Calculated maximum zone-centre phonon frequency without LO shift, density of states near the Fermi level and volume per atom for crystals that contain hafnium

We have now calculated the maximum zone-centre phonon frequency without LO shift, density of states near the Fermi level and volume per atom for 9 crystals that contain hafnium, using vdW-DF-cx in SIESTA, and the results are collected in the table. We did not calculate the mean atomic mass. It is simply worked out from the formula.

```
crystal              max. phonon at Γ, no LO shift (cm⁻¹)  DOS within 0.2 eV of the Fermi level (states/eV per atom)  volume per atom (Å³)  mean atomic mass (u)
HfHg2 (cubic Laves)                                   250                                                       1.10                  20.5                 193.2
HfZn2 (cubic Laves)                                   289                                                       1.15                  15.7                 103.1
HfWN2 (P-6m2)                                         580                                                       0.30                  10.8                  97.6
Hf2Ni (I4/mcm)                                        194                                                       1.03                  17.4                 138.6
HfTiN2 (P4/mmm)                                       586                                                       0.41                  10.6                  63.6
HfNi2 (cubic Laves)                                   375                                                       0.65                  13.4                  98.6
HfTa2 (cubic Laves)                                   238                                                       2.11                  19.5                 180.1
HfCd2 (cubic Laves)                                   284                                                       1.25                  20.3                 134.4
HfSiTe (P4/nmm)                                       328                                                       0.20                  21.7                 111.4
```

On the whole, the mean atomic mass goes down as the maximum zone-centre phonon frequency without LO shift goes up, although some crystals may not fit the trend. HfHg2 and Hf2Ni go against this. The maximum zone-centre phonon frequency without LO shift of HfHg2 is higher (250 cm⁻¹ versus 194 cm⁻¹), but its mean atomic mass, 193.2 u, is higher than the 138.6 u of Hf2Ni. Here is the maximum zone-centre phonon frequency without LO shift along one group: HfZn2 289 cm⁻¹, HfCd2 284 cm⁻¹, HfHg2 250 cm⁻¹. It decreases at every step.